### Calculated Poisson's ratio, bulk modulus and density of crystals of space group Pmn2_1

We calculated the Poisson's ratio, bulk modulus and density of 16 crystals of space group Pmn2_1 with PET-OMAD-S as implemented in UPET, and the table that follows reports the values obtained.

```
crystal	Poisson's ratio	bulk modulus (GPa)	density (g/cm³)
InPd2P	0.3628	130	9.1
InPd2Ge	0.3588	120	9.7
Pt2SiSn	0.3533	160	13.2
ZnHgSe2	0.3414	55	7.0
PdPtSi2	0.3342	173	10.1
Zn2GaAgS4	0.3323	73	4.5
PtIrSi2	0.3166	207	12.8
In2SbAs	0.3027	47	5.7
In2AsP	0.3003	59	5.2
NbWC	0.2902	263	12.4
Al2AsP	0.2800	75	3.1
LuHO2	0.2617	105	8.0
Ga2AsP	0.2569	70	4.8
Ge3C	0.2557	100	5.7
GaInTeS	0.2358	29	5.7
FeSeS	0.1942	145	6.4
```

At the upper end of the density values stands Pt2SiSn with 13.2 g/cm³, and at the lower end stands Al2AsP with 3.1 g/cm³. Crystals with a higher bulk modulus tend to have a higher density as well, although the trend is not strict. An exception to the trend appears when Al2AsP is compared with In2SbAs. The bulk modulus of Al2AsP, 75 GPa, is higher than that of In2SbAs, 47 GPa, and still its density is lower, 3.1 g/cm³ against 5.7 g/cm³. A second departure from this tendency appears for Zn2GaAgS4 and GaInTeS: although Zn2GaAgS4 has the higher bulk modulus (73 GPa against 29 GPa), its density of 4.5 g/cm³ is lower than the 5.7 g/cm³ found for GaInTeS. Averaged over the 3 crystals that contain silicon, the density comes to 12.0 g/cm³, compared with 6.7 g/cm³ for the others. When one element is exchanged for the next one down its group, as in Al2AsP 3.1 g/cm³, Ga2AsP 4.8 g/cm³, In2AsP 5.2 g/cm³, the density increases at each step.